# Crystals of three elements: formation energy and degree of spin polarisation near the Fermi level

For 10 crystals of three elements I calculated the formation energy and degree of spin polarisation near the Fermi level with PBEsol, using GPAW, and collected the results in the table below. The mean atomic mass isn't a calculated result. It follows directly from the chemical formula.

| crystal | structure | formation energy (eV/atom) | degree of spin polarisation (%) | mean atomic mass (u) |
|---|---|---|---|---|
| Mn3Cd2Fe3 | P-6m2 | 0.3693 | 45.61 | 69.65 |
| CoCu4Ag3 | Pmm2 | 0.2047 | 62.11 | 79.59 |
| Fe2Co3Pd3 | Fmmm | 0.0277 | 67.50 | 75.97 |
| FeCo6Pt | P4/mmm | 0.0058 | 63.26 | 75.57 |
| Ni6PdPt | P4/mmm | −0.0127 | 68.81 | 81.71 |
| ZrMnGa2 | Cmmm | −0.3198 | 1.16 | 71.40 |
| CsMn2P2 | I4/mmm | −0.5057 | 64.44 | 60.95 |
| LiFeSe2 | R-3m | −0.5467 | 97.31 | 55.18 |
| LiFeSe2 | P6_3mc | −0.5777 | 95.44 | 55.18 |
| TiFeO3 | Cmcm | −2.1240 | 99.50 | 30.34 |

In this set, TiFeO3 has the highest degree of spin polarisation near the Fermi level, 99.50 %, and ZrMnGa2 the lowest, 1.16 %. On the whole, degree of spin polarisation near the Fermi level and formation energy move in opposite directions here. Where the degree of spin polarisation near the Fermi level is higher, the formation energy is usually lower. Fe2Co3Pd3 and ZrMnGa2 go against the trend. The degree of spin polarisation near the Fermi level is higher for Fe2Co3Pd3 (67.50 % versus 1.16 %), but the formation energy of Fe2Co3Pd3 (0.0277 eV/atom) is higher than that of ZrMnGa2 (−0.3198 eV/atom).